# Calculated maximum shift of a host atom and density of states near the Fermi level for point defects in crystals that contain aluminium

For 11 point defects in crystals that contain aluminium, maximum shift of a host atom and density of states near the Fermi level were computed at the PBEsol level with the unnamed plane-wave code, as listed below.

<table>
<tr><th>crystal</th><th>crystal structure</th><th>defect</th><th>max. shift of a host atom (Å)</th><th>DOS within 0.4 eV of the Fermi level (states/eV per atom)</th></tr>
<tr><td>Al7Cu</td><td>P2/m</td><td>Al vacancy (site 1 of 5), cell of 31 atoms</td><td>0.43</td><td>0.384</td></tr>
<tr><td>Al10Ni3Rh2</td><td>P4/mmm</td><td>Al vacancy (next to 6 Al and 4 Ni), cell of 29 atoms</td><td>0.28</td><td>0.413</td></tr>
<tr><td>Lu2AlGaB8</td><td>Amm2</td><td>Ga-on-B antisite (site 2 of 5), cell of 24 atoms</td><td>0.26</td><td>0.145</td></tr>
<tr><td>AlGa3AsN3</td><td>P3m1</td><td>N vacancy (site 3 of 6), cell of 47 atoms</td><td>0.20</td><td>0.178</td></tr>
<tr><td>AlCo</td><td>C2/m</td><td>Al-on-Co antisite, cell of 36 atoms</td><td>0.15</td><td>0.745</td></tr>
<tr><td>Al2CoNi</td><td>P2_1</td><td>Al-on-Ni antisite, cell of 32 atoms</td><td>0.14</td><td>0.623</td></tr>
<tr><td>Al3Cu</td><td>C2/m</td><td>Al-on-Cu antisite, cell of 48 atoms</td><td>0.08</td><td>0.333</td></tr>
<tr><td>Zr5Al2C3</td><td>R-3m</td><td>C vacancy (site 1 of 2), cell of 29 atoms</td><td>0.07</td><td>0.441</td></tr>
<tr><td>ZrAl3</td><td>I4/mmm</td><td>Al-on-Zr antisite, cell of 40 atoms</td><td>0.07</td><td>0.320</td></tr>
<tr><td>La2MgZn3Al4</td><td>P-4m2</td><td>Mg-on-La antisite, cell of 30 atoms</td><td>0.07</td><td>0.368</td></tr>
<tr><td>AlTlNi6N2</td><td>P4/mmm</td><td>Ni vacancy (14-fold site), cell of 39 atoms</td><td>0.05</td><td>0.572</td></tr>
</table>

Maximum shift of a host atom and density of states near the Fermi level look unrelated across these entries.